### Films that contain indium compared by work function, surface energy and density of states near the Fermi level

For 11 films that contain indium, the table gives work function, surface energy and density of states near the Fermi level as calculated with PBE in SIESTA.

```
crystal         crystal structure    film  work function (eV)  surface energy (J/m²)  DOS within 0.2 eV of the Fermi level (states/eV per atom)
LuInCu2(110)              Heusler   4.6 Å                3.34                   1.42                                                      0.610
InNiCu(11-20)                P3m1   8.4 Å                4.17                   1.29                                                      0.532
La2InNi2(101)              P4/mbm   5.2 Å                1.90                   1.12                                                      0.920
In3Pd2(0001)                P-3m1  11.3 Å                3.99                   0.89                                                      0.530
InAgAu3(11-20)               P3m1   6.9 Å                4.38                   0.86                                                      0.390
Mg5In(10-10)                P-62m  19.2 Å                2.93                   0.81                                                      0.457
YInAg(110)                   I4mm   9.9 Å                3.13                   0.75                                                      0.650
LaIn3(111)             Cu3Au type   5.5 Å                3.11                   0.72                                                      0.607
ZnIn2(101)                 I4/mcm   4.4 Å                3.78                   0.60                                                      0.588
InPd2Sb(100)                 Pmma   5.3 Å                4.27                   0.56                                                      0.439
InPbTe2(11-20)               R-3m   4.5 Å                4.20                   0.18                                                      0.461
```

A tendency is clear: where the density of states near the Fermi level is higher, the work function is mostly smaller. ZnIn2(101) runs against this: its density of states near the Fermi level is higher than that of Mg5In(10-10) (0.588 states/eV per atom against 0.457 states/eV per atom), yet its work function, 3.78 eV, is larger than the 2.93 eV of Mg5In(10-10).

Mg5In(10-10) and InPbTe2(11-20) have nearly the same density of states near the Fermi level, 0.457 states/eV per atom and 0.461 states/eV per atom, yet clearly different values of work function: 2.93 eV and 4.20 eV. The density of states near the Fermi level is highest for La2InNi2(101) (0.920 states/eV per atom) and lowest for InAgAu3(11-20) (0.390 states/eV per atom).